## Band gap and formation energy of crystals of space group Aem2

For 9 crystals of space group Aem2, the band gap and formation energy were calculated with PBE in Quantum ESPRESSO, and the table gathers the results. One column stands apart: the mean atomic mass follows from the composition, not from the calculations.

| crystal | band gap (eV) | formation energy (eV/atom) | mean atomic mass (u) |
|---|---|---|---|
| GaCuSeS | 0.00 | -0.49 | 61.1 |
| ZnCdSn2Sb4 | 0.00 | -0.03 | 112.8 |
| In2CdTe2Se2 | 0.65 | -0.46 | 107.9 |
| AlGaIn2N4 | 0.84 | -0.38 | 47.8 |
| Zn4TeSe2S | 1.11 | -0.64 | 72.4 |
| Sc2GaBN4 | 1.50 | -1.09 | 28.3 |
| ZnGa2S4 | 1.84 | -0.73 | 47.6 |
| BaTiSnPbO6 | 2.81 | -2.21 | 60.7 |
| Al2GaBN4 | 3.02 | -0.93 | 23.8 |

Across the table, formation energies run from -2.21 eV/atom for BaTiSnPbO6 to -0.03 eV/atom for ZnCdSn2Sb4. Sorting the table by band gap reveals a broad trend: crystals with a larger band gap mostly have a lower formation energy. The rule does not hold for every pair. AlGaIn2N4 has a larger band gap than GaCuSeS (0.84 eV against 0.00 eV), yet a higher formation energy (-0.38 eV/atom against -0.49 eV/atom). Band gaps calculated with PBE are usually smaller than measured ones. Not all of these crystals are known to be makeable. Calculations like these cannot settle that, and some of the crystals exist only on paper.